Calculated mean nearest-neighbour distance, density of states near the Fermi level and basal-plane Drude plasma energy of crystals that contain tellurium

The table lists the mean nearest-neighbour distance, density of states near the Fermi level and basal-plane Drude plasma energy of 7 crystals that contain tellurium, calculated with PBE+D3(BJ) in VASP.

| crystal | structure | mean nearest-neighbour distance (Å) | DOS within 0.2 eV of the Fermi level (states/eV per atom) | basal-plane Drude plasma energy (eV) |
|---|---|---|---|---|
| NbTe2 | P6_3/mmc | 2.7837 | 0.8 | 3.4 |
| Zr2Te2SeS | P3m1 | 2.7261 | 0.2 | 2.6 |
| ZrMoTeS3 | P3m1 | 2.5434 | 0.6 | 2.8 |
| TaTe2 | R-3m | 2.7891 | 0.6 | 4.8 |
| NbMoTe2Se2 | P3m1 | 2.6271 | 0.6 | 1.9 |
| TaTe2 | R3m | 2.7878 | 0.9 | 3.2 |
| TaMoTe2Se2 | P3m1 | 2.6288 | 0.5 | 1.9 |

TaTe2 (R-3m) and TaTe2 (R3m) have nearly the same mean nearest-neighbour distance (2.7891 Å and 2.7878 Å) but clearly different basal-plane Drude plasma energy (4.8 eV and 3.2 eV). As a rule, the basal-plane Drude plasma energy is higher where the mean nearest-neighbour distance is larger.

TaMoTe2Se2 and ZrMoTeS3 run against the tendency. TaMoTe2Se2 has the larger mean nearest-neighbour distance, 2.6288 Å against 2.5434 Å, yet the lower basal-plane Drude plasma energy, 1.9 eV against 2.8 eV. Mean basal-plane Drude plasma energy: 2.1 eV for the 3 crystals that contain selenium, 3.5 eV for the rest.